## Computed band gap, mean nearest-neighbour distance and density for crystals that contain oxygen

For 11 crystals that contain oxygen, the table gives the band gap, mean nearest-neighbour distance and density obtained from rSCAN calculations in VASP. From the formula alone follows the mean atomic mass, which is therefore not a calculated quantity.

| crystal | structure | band gap (eV) | mean atomic mass (u) | mean nearest-neighbour distance (Å) | density (g/cm³) |
|---|---|---|---|---|---|
| KClO3 | P2_1/m | 6.0 | 24.5 | 1.742 | 2.443 |
| Li2AlFeO4 | Pmn2_1 | 2.5 | 20.1 | 1.828 | 3.208 |
| K2PdO2 | Immm | 1.7 | 43.3 | 2.271 | 4.214 |
| YPO4 | I4_1/amd | 6.6 | 30.6 | 1.664 | 4.288 |
| Si3GeO8 | Cmmm | 4.7 | 23.7 | 1.776 | 4.832 |
| SrNbO3 | cubic perovskite | 0.0 | 45.7 | 2.184 | 5.784 |
| Ba2NaIO6 | Fm-3m | 3.3 | 52.1 | 2.131 | 6.013 |
| MgCdO2 | P4/mmm | 1.0 | 42.2 | 2.262 | 6.050 |
| Zr2NbO6 | P-3m1 | 0.0 | 41.3 | 2.169 | 6.400 |
| Al2SnPbO6 | P4/mmm | 0.0 | 47.6 | 1.985 | 7.737 |
| LiTa2AgO6 | Cmmm | 1.9 | 57.3 | 2.077 | 8.058 |

At 2.271 Å, the mean nearest-neighbour distance of K2PdO2 is the largest in the set. That of YPO4, 1.664 Å, is the smallest. In general, a larger band gap goes with a smaller mean nearest-neighbour distance in this table. With a band gap of 1.7 eV, K2PdO2 exceeds Zr2NbO6 (0.0 eV) in this respect, yet the mean nearest-neighbour distance of K2PdO2, 2.271 Å, is larger than that of Zr2NbO6, 2.169 Å. Likewise, Ba2NaIO6 has a larger band gap than Al2SnPbO6 (3.3 eV and 0.0 eV, respectively), but the mean nearest-neighbour distance of Ba2NaIO6 is larger, at 2.131 Å against 1.985 Å.